The calculations cover 11 crystals of space group R-3 that contain oxygen. They were run with PET-OMAD-S in UPET. The table collects the resulting density and mean nearest-neighbour distance. Note the difference in origin: the mean atomic mass is set by the formula, while the other values are calculated.

| crystal | density (g/cm³) | mean atomic mass (u) | mean nearest-neighbour distance (Å) |
|---|---|---|---|
| LaSn2BiO6 | 7.02 | 68 | 2.179 |
| In6WO12 | 7.53 | 56 | 2.024 |
| GaInO3 | 6.90 | 47 | 1.988 |
| CaMgGe2O6 | 4.14 | 31 | 1.940 |
| WTeO6 | 6.81 | 51 | 1.915 |
| AlCoO3 | 5.24 | 27 | 1.864 |
| CaMgSi2O6 | 3.23 | 22 | 1.853 |
| CaTi4P6O24 | 2.93 | 23 | 1.605 |
| ZrMoH2O6 | 5.26 | 29 | 1.557 |
| MoPbH2O6 | 7.09 | 40 | 1.554 |
| CaMgC2O6 | 2.88 | 18 | 1.478 |

The mean atomic mass and the density tend to go together. A higher mean atomic mass mostly comes with a higher density. Compare WTeO6 with MoPbH2O6. The mean atomic mass of WTeO6 is higher, 51 u against 40 u. But the density of WTeO6 is lower, 6.81 g/cm³ against 7.09 g/cm³. The less dense crystal here is WTeO6. This holds although its atoms are heavier. Its volume per atom is 12.4 Å³. For MoPbH2O6, the volume per atom is only 9.4 Å³. The extra room more than cancels the extra mass.